For 16 crystals of four elements, the table lists densities of states near the Fermi level. These are calculated values, obtained with PBEsol in FLEUR. I worked out the mean atomic mass from each formula, so it isn't a product of the calculations.

| crystal | DOS within 0.2 eV of the Fermi level (states/eV per atom) | mean atomic mass (u) |
|---|---|---|
| TaNbMoP3 (P3m1) | 0.397 | 77.12 |
| WMoSi2Ge2 (P4mm) | 0.147 | 80.20 |
| CaNb2PbO6 (P4/mmm) | 0.328 | 52.91 |
| HfSiCN (R3m) | 0.253 | 58.15 |
| TaMoCN (P3m1) | 0.260 | 75.73 |
| Nb3Co3Si2Ge (P-6) | 0.861 | 64.92 |
| ZrHfSiN (R3m) | 0.446 | 77.95 |
| Ta2Nb2WSi5 (R-3m) | 0.629 | 87.20 |
| TiTaVC3 (I4mm) | 0.431 | 52.63 |
| LiScTaS4 (P2/m) | 0.277 | 51.58 |
| HfSnPbC (P3m1) | 0.569 | 129.10 |
| ZrHfNb2N4 (Pmm2) | 0.364 | 63.94 |
| TiIrRu2Si4 (Pm) | 0.418 | 69.32 |
| TiNbSi2Ge2 (F222) | 0.277 | 57.03 |
| Hf2Ti2WC5 (R3m) | 0.233 | 69.66 |
| CoPtRu2Si4 (Pm) | 0.293 | 71.06 |

Of all the crystals here, Nb3Co3Si2Ge has the highest density of states near the Fermi level (0.861 states/eV per atom) and WMoSi2Ge2 the lowest (0.147 states/eV per atom). As far as this table goes, knowing the density of states near the Fermi level of a crystal tells you little about its mean atomic mass.